## Calculated volume per atom and density for crystals of two elements

Calculations with AM05 in ABINIT gave the volume per atom and density listed here. The table holds 16 crystals of two elements. The mean atomic mass does not depend on the method. It follows from the formula.

```
crystal            volume per atom (Å³)  density (g/cm³)  mean atomic mass (u)
TiB2 (P6/mmm)                       8.4             4.59                 23.16
TiTe2 (CdI2 type)                  25.8             6.50                101.02
TiSe (NiAs type)                   16.5             6.40                 63.42
PbS (rock salt)                    26.1             7.62                119.63
PtMo (WC type)                     14.9            16.18                145.52
SrO (rock salt)                    16.9             5.09                 51.81
InTe (rock salt)                   29.2             6.89                121.21
AlO (CsCl type)                    10.2             3.50                 21.49
SiC (wurtzite)                     10.3             3.23                 20.05
PbF2 (fluorite)                    17.4             7.82                 81.73
AgI (zinc blende)                  33.9             5.75                117.39
WO3 (ReO3 type)                    13.8             6.98                 57.96
PbSe (rock salt)                   28.7             8.29                143.09
PdTe (NiAs type)                   21.2             9.18                117.01
SnSb (CsCl type)                   26.1             7.66                120.23
WSi2 (I4/mmm)                      13.3            10.00                 80.00
```

Compare mean atomic mass and density. In most cases, the crystal with the higher mean atomic mass also has the higher density. InTe and WSi2 are one exception. The mean atomic mass of InTe is higher (121.21 u against 80.00 u). But its density is lower (6.89 g/cm³ against 10.00 g/cm³). Density is mean atomic mass divided by volume per atom. InTe has the heavier atoms, but also the larger volume per atom: 29.2 Å³ against 13.3 Å³ for WSi2. The volume wins, and InTe is less dense.